### Calculated Young's modulus, transverse speed of sound and volume per atom of crystals of four elements

What follows is a table of 13 crystals of four elements with their Young's modulus, transverse speed of sound and volume per atom, each value calculated with SevenNet-0 in SevenNet 0.13.0.

| crystal | Young's modulus (GPa) | transverse speed of sound (km/s) | volume per atom (Å³) |
|---|---|---|---|
| V2AlGaO6 (R3) | 127.9 | 3.08 | 10.05 |
| NbCrMoN3 (Imm2) | 147.0 | 2.62 | 10.27 |
| Mg2TiGeO6 (R3) | 195.0 | 4.21 | 10.27 |
| Ta3Cr2WC6 (P3) | 103.5 | 1.79 | 11.02 |
| Y2TiNiO6 (P2_1/c) | 176.7 | 3.50 | 11.49 |
| ZrCo6Si3Ge3 (P-6m2) | 166.8 | 2.86 | 12.79 |
| Ca3Ta4SnO14 (R-3m) | 215.8 | 3.59 | 13.49 |
| Ba2LiRuO6 (Fm-3m) | 102.6 | 2.59 | 13.57 |
| Sr2HfNbO6 (P2_1/c) | 152.7 | 2.95 | 13.72 |
| Sc4ZrHfO10 (Amm2) | 154.8 | 3.57 | 13.84 |
| AlB2BiO6 (C2) | 38.8 | 1.97 | 14.73 |
| Ba2SnPbO6 (P4/mmm) | 172.4 | 3.06 | 15.62 |
| Zr3WSi2Ge2 (Pm) | 100.6 | 2.15 | 17.43 |

The Young's modulus follows the transverse speed of sound fairly well, in the sense that crystals whose transverse speed of sound is higher mostly have a higher Young's modulus too. V2AlGaO6 and ZrCo6Si3Ge3 go against the trend. With a transverse speed of sound of 3.08 km/s, V2AlGaO6 lies above ZrCo6Si3Ge3 at 2.86 km/s, while its Young's modulus is lower, at 127.9 GPa against 166.8 GPa. The same happens with Sc4ZrHfO10 and Ba2SnPbO6. At 3.57 km/s, Sc4ZrHfO10 has a higher transverse speed of sound than Ba2SnPbO6 (3.06 km/s), but its Young's modulus (154.8 GPa) is still lower than that of Ba2SnPbO6 (172.4 GPa). Of all the crystals in the table, Ca3Ta4SnO14 has the highest Young's modulus, at 215.8 GPa, while AlB2BiO6 has the lowest, at 38.8 GPa.